Results for crystals of two elements: density of states near the Fermi level and Fermi velocity

Here are 9 crystals of two elements with their density of states near the Fermi level and Fermi velocity, calculated with PBE using FLEUR. Before these calculations, I relaxed the structures with PBEsol. Only the mean atomic mass is not a result of the calculations, since it follows from the formula.

| crystal | structure | mean atomic mass (u) | DOS within 0.2 eV of the Fermi level (states/eV per atom) | mean Fermi velocity (×10⁵ m/s) |
|---|---|---|---|---|
| MgCo | WC type | 42 | 1.266 | 2.5 |
| Ti2Mo | P-3m1 | 64 | 1.262 | 2.8 |
| HfPt | Cmcm | 187 | 0.453 | 4.3 |
| ZrPt | Cmcm | 143 | 0.438 | 4.3 |
| AlRu | NiAs type | 64 | 0.700 | 4.4 |
| LuHg | CsCl type | 188 | 0.697 | 5.2 |
| HgS | rock salt | 116 | 0.445 | 5.6 |
| Al2Au | antifluorite | 84 | 0.301 | 11.0 |
| GaIn2 | I4/mmm | 100 | 0.395 | 11.5 |

Looking at Fermi velocity, GaIn2 comes out highest at 11.5 ×10⁵ m/s and MgCo lowest at 2.5 ×10⁵ m/s. Where the Fermi velocity is higher, the density of states near the Fermi level tends to be lower. Against this, LuHg has a higher Fermi velocity than ZrPt (5.2 ×10⁵ m/s against 4.3 ×10⁵ m/s), while its density of states near the Fermi level is higher: 0.697 states/eV per atom against 0.438 states/eV per atom.